The unnamed code was used to calculate maximum shift of a host atom and outward shift of the neighbours at the r2SCAN level for 10 point defects in crystals that contain aluminium, and the table reports the values obtained.

```
crystal     crystal structure                                                       defect  max. shift of a host atom (Å)  mean outward shift of neighbours (Å)
Al2SbP                   P3m1          Al vacancy (next to 1 P and 3 Sb), cell of 35 atoms                          0.382                                  -0.3
Mg2Al3GaO8               R-3m                                 Al vacancy, cell of 27 atoms                          0.255                                   0.2
Sc3AlGa2N6                 Cm                   Sc vacancy (site 1 of 3), cell of 35 atoms                          0.250                                   0.2
AlGa3InP5                 R3m             In-on-P antisite (site 3 of 5), cell of 40 atoms                          0.228                                   0.2
Ti3Mn8Al                 P3m1  Ti vacancy (next to 1 Al, 12 Mn and 3 Ti), cell of 35 atoms                          0.152                                   0.0
Al3GaO6                    Cm                    O vacancy (site 2 of 6), cell of 39 atoms                          0.145                                  -0.1
Al3As2P                  P3m1                  Al vacancy (next to 4 As), cell of 23 atoms                          0.128                                  -0.1
Al2Fe                    Fddd                                 Fe vacancy, cell of 47 atoms                          0.117                                   0.0
YSc3AlN5                   Cm           N vacancy (next to 4 Sc and 2 Y), cell of 49 atoms                          0.099                                   0.1
AlIr                CsCl type                                 Al vacancy, cell of 63 atoms                          0.068                                   0.0
```

From these data, no systematic connection between maximum shift of a host atom and outward shift of the neighbours can be stated. The 3 crystals that contain phosphorus have a mean maximum shift of a host atom of 0.246 Å. The others have a mean of 0.155 Å. The largest value of maximum shift of a host atom is found for the Al vacancy in Al2SbP, the smallest for the Al vacancy in AlIr. The two values are 0.382 Å and 0.068 Å.